For 12 crystals that contain boron, the table gives the formation energy and mean nearest-neighbour distance. These are calculated values, obtained with PBEsol in VASP 6.6.1. Unlike the other columns, the mean atomic mass needs no calculation of this kind, since the formula alone fixes it.

```
crystal            formation energy (eV/atom)  mean nearest-neighbour distance (Å)  mean atomic mass (u)
Hf3Co2RuB3 (Amm2)                     −0.7372                                 2.32                    87
BSb3As4 (Amm2)                         0.2456                                 2.41                    84
RuWMoB2 (Cmmm)                        −0.3165                                 2.16                    80
B4Sb3As (P-43m)                        0.3123                                 2.17                    60
NiPdB (Pmn2_1)                        −0.1801                                 2.00                    59
GaBSbN (Pmm2)                         −0.0514                                 1.91                    54
MoB (I4_1/amd)                        −0.5657                                 2.08                    53
ScBAs2 (Amm2)                         −0.2219                                 2.15                    51
InBPN (Cm)                             0.0401                                 1.85                    43
Ga3BP3N (Cm)                          −0.2152                                 1.98                    41
YScBN3 (Imm2)                         −0.9364                                 1.92                    31
AlB2AsP2 (P3m1)                       −0.0889                                 2.03                    31
```

The mean nearest-neighbour distance is largest for BSb3As4, at 2.41 Å, and smallest for InBPN, at 1.85 Å. In most of the table, the mean nearest-neighbour distance grows with the mean atomic mass, so that a higher mean atomic mass tends to come with a larger mean nearest-neighbour distance. One exception: GaBSbN has a higher mean atomic mass than AlB2AsP2 (54 u against 31 u), while its mean nearest-neighbour distance is smaller (1.91 Å against 2.03 Å). Some of these crystals exist only on paper, and calculations like these do not show which of them can be made.